Calculations with r2SCAN in VASP 6.6.1 supply the effective hole mass, effective electron mass and volume per atom of the 9 crystals of space group P1 shown below.

```
crystal	hole mass (mₑ)	electron mass (mₑ)	volume per atom (Å³)
MgIn2SnAs4	0.1	0.03	28.046
Hf3Si6Ge3N16	2.2	0.48	12.282
Be2SiSnSb3As	0.2	0.26	24.893
Ta2SbAsO8	1.2	1.43	13.303
Mg2Zn5CdO8	0.8	0.24	12.359
CdHg5S6	1.5	0.46	24.589
HfSi2GeO8	3.2	1.98	9.931
MgZnCd2Se4	0.3	0.13	26.593
Zn12Te10SeS	0.3	0.12	27.178
```

In general, a larger volume per atom is accompanied by a smaller effective hole mass, though the relation is not strict. Compare CdHg5S6 and Mg2Zn5CdO8: the volume per atom is larger for CdHg5S6 (24.589 Å³ against 12.359 Å³), whereas the effective hole mass of CdHg5S6 is larger (1.5 mₑ against 0.8 mₑ). This does not follow the tendency. A similar volume per atom, 24.893 Å³ for Be2SiSnSb3As and 24.589 Å³ for CdHg5S6, is accompanied here by a distinct difference in effective hole mass, 0.2 mₑ as compared with 1.5 mₑ. The volume per atom ranges from 9.931 Å³ for HfSi2GeO8 to 28.046 Å³ for MgIn2SnAs4.

These calculations leave open whether every crystal listed can be synthesised. Several of them exist only on paper.